**Crystals that contain niobium: net spin moments per atom**

Using VASP with r2SCAN+rVV10, we calculated the net spin moments per atom of 8 crystals that contain niobium. Here are the numbers. Before these calculations, all structures were relaxed with PBE. We list the mean atomic mass for reference. It is taken from the formula rather than computed.

```
crystal     structure  net moment per atom (μB)  mean atomic mass (u)
TaNb2Co8Mo       P3m1                      1.18                  77.8
NbVO4            Imm2                      0.33                  34.6
ZrTi2NbO8         P-1                      0.08                  34.0
TiNbV2O8         Cmm2                      0.25                  30.9
NbMnO4           Cmmm                      0.67                  35.3
Ta2NbVO8         Cmm2                      0.33                  52.8
Ta3NbCo8          R3m                      1.04                  92.3
NbFeSn2O6      P4/mmm                      0.49                  48.2
```

Crystals with a higher mean atomic mass tend to have a larger net spin moment per atom as well, though not in every case. The trend does not hold for Ta2NbVO8 and NbMnO4. The mean atomic mass is 52.8 u for Ta2NbVO8 and 35.3 u for NbMnO4, while the net spin moment per atom is 0.33 μB for Ta2NbVO8, which is smaller than the 0.67 μB of NbMnO4. On average, the net spin moment per atom is 0.85 μB for the 3 crystals that contain tantalum and 0.36 μB for all others. Of all the crystals listed, TaNb2Co8Mo has the largest net spin moment per atom at 1.18 μB, while ZrTi2NbO8 has the smallest at 0.08 μB. These results do not tell us which of the crystals can be made. Some of them exist only on paper.